Here we list 8 crystals of space group P-4m2 that contain sulfur together with their lattice parameter a and minimum direct gap. The values are results of r2SCAN+rVV10 calculations that we run in VASP.

```
crystal   a (Å)  minimum direct gap (eV)
Zn2SeS   3.8937                    2.162
Zn2TeS   4.0696                    1.388
Mg2SeS   4.0887                    3.436
Cd2SeS   4.2358                    1.188
Mg2TeS   4.2878                    2.217
HgPbS2   4.3739                    1.196
Zr3HfS8  4.3854                    1.167
Cd2TeS   4.3953                    0.900
```

The minimum direct gap ranges from 0.900 eV for Cd2TeS to 3.436 eV for Mg2SeS. In most cases, a larger minimum direct gap goes together with a smaller lattice parameter a. Compare Mg2SeS with Zn2SeS: Mg2SeS has the larger minimum direct gap, 3.436 eV against 2.162 eV, while its lattice parameter a of 4.0887 Å is larger than the 3.8937 Å of Zn2SeS. A further case is Mg2TeS, which has a larger minimum direct gap than Zn2TeS (2.217 eV and 1.388 eV) but a lattice parameter a that is larger than the one for Zn2TeS (4.2878 Å versus 4.0696 Å). A mean minimum direct gap of 2.262 eV holds for the 3 crystals that contain selenium, against 1.374 eV for the remaining ones.